Crystals that contain aluminium compared by product of resistivity and mean free path, Drude plasma energy and density

The table lists 6 crystals that contain aluminium with their product of resistivity and mean free path, Drude plasma energy and density. We calculate all values with PBE in VASP. PBE tends to overestimate volumes slightly. As a result, its densities are slightly too low.

| crystal | resistivity × mean free path (×10⁻¹⁶ Ω m²) | Drude plasma energy (eV) | density (g/cm³) |
|---|---|---|---|
| Al2Ru (Pmmn) | 11.09 | 5.765 | 5.116 |
| Al2NiCu (Heusler) | 9.90 | 7.116 | 5.783 |
| AlB2 (P6/mmm) | 8.97 | 9.052 | 3.133 |
| AlCo2Cu (P4/mmm) | 8.20 | 4.263 | 7.513 |
| AlCo2Ni (Pmmm) | 8.08 | 4.795 | 7.405 |
| Al5Ni (P4/mmm) | 8.06 | 7.761 | 3.568 |

The Drude plasma energy and the density tend to move in opposite directions. A higher Drude plasma energy usually goes with a lower density. Al2Ru has a Drude plasma energy of 5.765 eV and a density of 5.116 g/cm³. Al2NiCu has a higher Drude plasma energy, 7.116 eV. Its density, 5.783 g/cm³, is nonetheless higher. This pair goes against the trend. The density of AlCo2Cu is 7.513 g/cm³. This is the highest value here. The lowest value belongs to AlB2, at 3.133 g/cm³.